## Bulk modulus, cohesive energy and volume per atom for a set of crystals of two elements

Calculations with PBEsol in the unnamed plane-wave code were carried out for 12 crystals of two elements, and the resulting bulk modulus, cohesive energy and volume per atom are collected in the table.

```json
[
  {"crystal": "ZrRu (CsCl type)", "bulk modulus (GPa)": 199, "cohesive energy (eV/atom)": 7.9, "volume per atom (Å³)": 16.9},
  {"crystal": "TaP (I4_1md)", "bulk modulus (GPa)": 218, "cohesive energy (eV/atom)": 7.5, "volume per atom (Å³)": 15.4},
  {"crystal": "Ta2H (C222)", "bulk modulus (GPa)": 214, "cohesive energy (eV/atom)": 6.9, "volume per atom (Å³)": 12.7},
  {"crystal": "WP2 (Cmc2_1)", "bulk modulus (GPa)": 202, "cohesive energy (eV/atom)": 6.2, "volume per atom (Å³)": 14.5},
  {"crystal": "WP2 (C2/m)", "bulk modulus (GPa)": 204, "cohesive energy (eV/atom)": 6.1, "volume per atom (Å³)": 14.4},
  {"crystal": "SrF2 (fluorite)", "bulk modulus (GPa)": 73, "cohesive energy (eV/atom)": 5.5, "volume per atom (Å³)": 15.9},
  {"crystal": "ScAu (CsCl type)", "bulk modulus (GPa)": 117, "cohesive energy (eV/atom)": 5.0, "volume per atom (Å³)": 18.9},
  {"crystal": "NiO2 (R-3m)", "bulk modulus (GPa)": 1, "cohesive energy (eV/atom)": 4.8, "volume per atom (Å³)": 11.0},
  {"crystal": "Li2O (antifluorite)", "bulk modulus (GPa)": 83, "cohesive energy (eV/atom)": 4.1, "volume per atom (Å³)": 8.0},
  {"crystal": "AlCl3 (C2/m)", "bulk modulus (GPa)": 3, "cohesive energy (eV/atom)": 3.8, "volume per atom (Å³)": 24.2},
  {"crystal": "SnSe (Cmcm)", "bulk modulus (GPa)": 41, "cohesive energy (eV/atom)": 3.7, "volume per atom (Å³)": 25.5},
  {"crystal": "Li2S (antifluorite)", "bulk modulus (GPa)": 42, "cohesive energy (eV/atom)": 3.6, "volume per atom (Å³)": 15.1}
]
```

The highest cohesive energy in the table is found for ZrRu (7.9 eV/atom), and the lowest cohesive energy for Li2S (3.6 eV/atom). Where a crystal has a higher cohesive energy than another, its bulk modulus is in most cases higher as well. A counterexample is given by NiO2 and Li2S. Although NiO2 has the higher cohesive energy (4.8 eV/atom against 3.6 eV/atom), a lower bulk modulus is obtained for it (1 GPa against 42 GPa). When only the 3 crystals that contain phosphorus are considered, the mean cohesive energy is 6.6 eV/atom. The rest average 5.0 eV/atom.